Crystals of space group Fmm2: Young's modulus, longitudinal speed of sound and Poisson's ratio

Listed below are 15 crystals of space group Fmm2. For each, the Young's modulus, longitudinal speed of sound and Poisson's ratio were obtained by calculation with MACE-MPA-0 in MACE.

```
crystal      Young's modulus (GPa)  longitudinal speed of sound (km/s)  Poisson's ratio
WSiGe                        383.7                                 6.3           0.2189
W3Si5Ge                      464.2                                 7.3           0.2311
Zr3MoSi2                     194.2                                 6.0           0.2639
MnFePt                       177.2                                 4.2           0.2643
Hf4TaNb2VN8                  383.6                                 6.4           0.2721
Ca2Ti2SO5                    118.0                                 6.8           0.2842
Na4Mg2SeS3                    35.2                                 4.8           0.2884
FeCoNi2B2                    300.1                                 7.1           0.2943
Na4Mg2Se3S                    30.7                                 4.1           0.2997
Ta3MoSi2                     286.7                                 5.7           0.3149
Ta5V3N8                      346.2                                 6.4           0.3185
Mo10Si3Ge3                   255.3                                 6.4           0.3229
Ti2W2C3N                     350.2                                 7.0           0.3236
NbWMo3                       287.9                                 6.2           0.3413
Al2Ni12BiSb                  151.1                                 5.1           0.3466
```

The highest Young's modulus in the table belongs to W3Si5Ge, with 464.2 GPa, and the lowest to Na4Mg2Se3S, with 30.7 GPa. A higher Young's modulus goes, as a rule, with a higher longitudinal speed of sound.

A counterexample is provided by Ta3MoSi2 and Ca2Ti2SO5. The Young's modulus is 286.7 GPa for Ta3MoSi2 and 118.0 GPa for Ca2Ti2SO5, so that of Ta3MoSi2 is higher. The longitudinal speed of sound is 5.7 km/s for Ta3MoSi2 and 6.8 km/s for Ca2Ti2SO5, so that of Ta3MoSi2 is lower. A further exception is WSiGe, whose Young's modulus of 383.7 GPa is higher than the 300.1 GPa of FeCoNi2B2, while its longitudinal speed of sound of 6.3 km/s is lower than that of FeCoNi2B2 (7.1 km/s).